Outward shift of the neighbours and maximum shift of a host atom of point defects in crystals that contain oxygen

For 7 point defects in crystals that contain oxygen, the table gives the outward shift of the neighbours and maximum shift of a host atom as calculated with SevenNet-l3i5+D3(BJ) in SevenNet 0.13.0.

```
crystal    crystal structure                                      defect  mean outward shift of neighbours (Å)  max. shift of a host atom (Å)
NbBO4               I4_1/amd                Nb vacancy, cell of 35 atoms                                   0.1                            0.1
SiO2                      Cm  O vacancy (site 8 of 14), cell of 35 atoms                                  −0.4                            0.4
ScAlIn2O6                 R3                Al vacancy, cell of 39 atoms                                   0.2                            0.2
Li3TaO4               Pmn2_1         Li-on-Ta antisite, cell of 32 atoms                                  −0.2                            0.9
La2O3                  P-3m1   O vacancy (6-fold site), cell of 29 atoms                                   0.1                            0.1
ZrHfO4                 P-4m2  O vacancy (next to 2 Hf), cell of 23 atoms                                  −0.1                            0.1
Sr2ScVO6                I4/m   O vacancy (6-fold site), cell of 29 atoms                                   0.2                            0.5
```

In this table, outward shift of the neighbours and maximum shift of a host atom show no clear relation.